Values of distance to the site's neighbours, change in volume per atom and density of states near the Fermi level in tungsten-doped crystals

Calculated distance to the site's neighbours, change in volume per atom and density of states near the Fermi level (method HSE06, code unnamed) are tabulated for 10 tungsten-doped crystals.

| crystal | crystal structure | defect | mean distance to neighbours (Å) | change in volume (%) | DOS within 0.4 eV of the Fermi level (states/eV per atom) |
|---|---|---|---|---|---|
| HfNi2Si2 | I4/mmm | W-doped, cell of 45 atoms | 2.928 | −1.09 | 0.3 |
| Ti | P6/mmm | W-doped, cell of 48 atoms | 2.857 | −0.16 | 0.7 |
| V3Pt | Pm-3n | W-doped, cell of 32 atoms | 2.794 | 0.72 | 0.8 |
| Pd | fcc | W-doped, cell of 27 atoms | 2.704 | −0.09 | 1.0 |
| VIr3 | Cu3Au type | W-doped, cell of 32 atoms | 2.697 | 0.68 | 0.4 |
| BaSi2 | CdI2 type | W-doped, cell of 27 atoms | 2.680 | −2.99 | 0.4 |
| TaAlCo2 | Heusler | W-doped, cell of 32 atoms | 2.540 | −0.44 | 0.2 |
| HfB2 | P6/mmm | W-doped, cell of 24 atoms | 2.476 | −1.88 | 0.1 |
| VB2 | P6/mmm | W-doped, cell of 24 atoms | 2.319 | 1.93 | 0.3 |
| Nb4O5 | P4_2/nmc | W-doped, cell of 36 atoms | 2.111 | −0.41 | 0.1 |

Where the distance to the site's neighbours is larger, the density of states near the Fermi level is usually higher too. W-doped HfNi2Si2 has a larger distance to the site's neighbours than W-doped Pd, 2.928 Å against 2.704 Å, but a lower density of states near the Fermi level, 0.3 states/eV per atom against 1.0 states/eV per atom. This runs against the trend.